Calculated formation energy, density and volume per atom of crystals that contain molybdenum

For 11 crystals that contain molybdenum, the formation energy, density and volume per atom were calculated in the unnamed plane-wave code with r2SCAN. The results are tabulated here. The column of mean atomic mass comes from the chemical formula alone.

| crystal | formation energy (eV/atom) | density (g/cm³) | volume per atom (Å³) | mean atomic mass (u) |
|---|---|---|---|---|
| MoSn2 (P6_222) | 0.2249 | 9.481 | 19.463 | 111.1 |
| Li5MoP2N (P4/mmm) | -0.5192 | 3.022 | 12.612 | 23.0 |
| TiCrMo2N4 (P2/m) | -0.8081 | 7.510 | 9.613 | 43.5 |
| Zr2V2WMo (C2/m) | -0.0906 | 8.979 | 17.387 | 94.0 |
| Ag2Mo3 (C2/m) | 0.5078 | 10.432 | 16.032 | 100.7 |
| ZrHfMo4N6 (P312) | -0.8434 | 9.609 | 10.622 | 61.5 |
| HfMoO5 (C2/m) | -2.7426 | 5.870 | 14.323 | 50.6 |
| NbMo5 (P4/mmm) | -0.0612 | 9.911 | 15.991 | 95.4 |
| Co3Mo3Si2GeSn (Pm) | -0.0103 | 8.137 | 14.533 | 71.2 |
| RhIrMo6 (P-4m2) | -0.0451 | 11.843 | 15.263 | 108.9 |
| WMoO4 (Cmmm) | -2.0396 | 8.676 | 10.966 | 57.3 |

Of all entries, Ag2Mo3 shows the highest formation energy (0.5078 eV/atom) and HfMoO5 the lowest formation energy (-2.7426 eV/atom). In most cases, the mean atomic mass is higher where the formation energy is higher. One case against the trend: for Li5MoP2N the formation energy is -0.5192 eV/atom and the mean atomic mass is 23.0 u, for WMoO4 the formation energy is -2.0396 eV/atom and the mean atomic mass is 57.3 u. The higher formation energy here comes with the lower mean atomic mass.